### Table of defect formation energy, outward shift of the neighbours and maximum shift of a host atom for point defects in crystals that contain selenium

The table lists the defect formation energy, outward shift of the neighbours and maximum shift of a host atom of 11 point defects in crystals that contain selenium, which we calculate with PBE+D3(BJ) in the unnamed code.

```
crystal    crystal structure                                      defect  defect formation energy (eV)  mean outward shift of neighbours (Å)  max. shift of a host atom (Å)
Sb2SeSI2              P2_1/m                Se vacancy, cell of 23 atoms                           1.5                                -0.199                           0.55
In2TeSe                   Cm  Te vacancy (site 1 of 4), cell of 31 atoms                           1.5                                -0.019                           0.94
V2TeSeS2                P3m1   S vacancy (site 3 of 4), cell of 35 atoms                           1.9                                 0.961                           2.44
TiSn2Se6               P-3m1         Sn-on-Ti antisite, cell of 36 atoms                           2.2                                 0.130                           0.13
Al6Se5S                   Cm  Al vacancy (site 6 of 6), cell of 35 atoms                           2.4                                -0.669                           1.20
Mo4TeSe7                P3m1  Se vacancy (site 3 of 7), cell of 47 atoms                           3.3                                -0.043                           0.05
W2SeS3                  Pmm2   S vacancy (site 1 of 3), cell of 23 atoms                           3.4                                -0.046                           0.08
Nb3VSe8                 P3m1  Nb vacancy (site 3 of 3), cell of 35 atoms                           4.6                                -0.071                           0.10
Hf2Te2SeS                 Cm   S vacancy (site 1 of 2), cell of 23 atoms                           4.6                                 0.053                           0.08
WMoSe2S2               P-6m2          S-on-Mo antisite, cell of 24 atoms                           5.5                                 0.036                           0.06
Mo4SeS7                 P3m1  Mo vacancy (site 1 of 4), cell of 47 atoms                           6.9                                -0.009                           0.03
```

The maximum shift of a host atom is largest for the S vacancy in V2TeSeS2, at 2.44 Å, and smallest for the Mo vacancy in Mo4SeS7, at 0.03 Å. Crystals with a larger maximum shift of a host atom mostly have a lower defect formation energy. The Nb vacancy in Nb3VSe8 and the Se vacancy in Mo4TeSe7 go against this tendency: the Nb vacancy in Nb3VSe8 has the larger maximum shift of a host atom (0.10 Å against 0.05 Å), yet its defect formation energy is higher, 4.6 eV against 3.3 eV. All defects here are neutral. Their energies assume that atoms are exchanged with the pure elements.